**Density and volume per atom of crystals that contain gallium**

Listed below are 10 crystals that contain gallium together with their density and volume per atom. The values come from PBE calculations performed in VASP. The mean atomic mass column follows from the formula of each crystal and is included for reference. The densities obtained with PBE are usually slightly too low, since the calculated volumes are usually slightly larger than measured.

| crystal | density (g/cm³) | volume per atom (Å³) | mean atomic mass (u) |
|---|---|---|---|
| GaP2 (P6_3/mmc) | 4.0 | 18.1 | 44 |
| GaH6 (Im-3m) | 3.3 | 5.4 | 11 |
| Sc2Ga4S (P-4m2) | 5.0 | 19.1 | 57 |
| GaH (P4/mmm) | 4.8 | 12.3 | 35 |
| GaN (Cm) | 5.9 | 11.8 | 42 |
| GaSb (I-43m) | 4.1 | 39.0 | 96 |
| GaPt (I-4m2) | 9.7 | 22.7 | 132 |
| GaAlN2 (Cc) | 4.6 | 11.2 | 31 |
| Sc2GaSbAs2 (P6/mmm) | 3.0 | 39.2 | 72 |
| Ga3W (P6_3/mmc) | 10.3 | 15.8 | 98 |

Of all entries, Sc2GaSbAs2 shows the largest volume per atom (39.2 Å³). At the other end stands GaH6, with 5.4 Å³. Crystals with a higher mean atomic mass tend to have a larger volume per atom as well, although the trend is not without exceptions. A case that does not fit is the comparison of GaPt (mean atomic mass 132 u, volume per atom 22.7 Å³) with Sc2GaSbAs2 (mean atomic mass 72 u, volume per atom 39.2 Å³), where the higher mean atomic mass is accompanied by a smaller volume per atom.